### Electron affinity, minimum direct gap and ionisation energy for a set of films that contain tellurium

This section collects electron affinity, minimum direct gap and ionisation energy for 8 films that contain tellurium. The values are results of r2SCAN+rVV10 calculations carried out with VASP 6.6.1. The geometries were taken from an earlier relaxation with r2SCAN.

| crystal | crystal structure | film | electron affinity (eV) | minimum direct gap (eV) | ionisation energy (eV) |
|---|---|---|---|---|---|
| RuTe2(001) | Pa-3 | 12.8 Å | 4.5 | 0.532 | 5.07 |
| Ge2Sb2Te5(010) | Cm | 12.0 Å | 4.1 | 0.698 | 4.66 |
| PbTe(110) | rock salt | 11.4 Å | 4.2 | 0.708 | 4.72 |
| Cd2HgTe2S(010) | Imm2 | 6.7 Å | 4.4 | 1.020 | 5.41 |
| ZnHg2Te3(010) | Imm2 | 6.9 Å | 3.9 | 1.269 | 5.22 |
| InTlTe2(101) | I4/mcm | 10.9 Å | 4.0 | 1.387 | 5.09 |
| Cd2TeSe(100) | Pmn2_1 | 8.9 Å | 4.0 | 1.770 | 5.78 |
| CdTe(10-10) | wurtzite | 4.0 Å | 3.4 | 2.124 | 5.57 |

The minimum direct gap and the electron affinity tend to move in opposite directions: a larger minimum direct gap usually comes with a smaller electron affinity. Not every pair follows the rule. For Cd2HgTe2S(010) the minimum direct gap is 1.020 eV and for Ge2Sb2Te5(010) it is 0.698 eV, yet the electron affinity of Cd2HgTe2S(010) (4.4 eV) is larger than that of Ge2Sb2Te5(010) (4.1 eV). Among these crystals, RuTe2(001) has the largest electron affinity (4.5 eV), while CdTe(10-10) has the smallest (3.4 eV).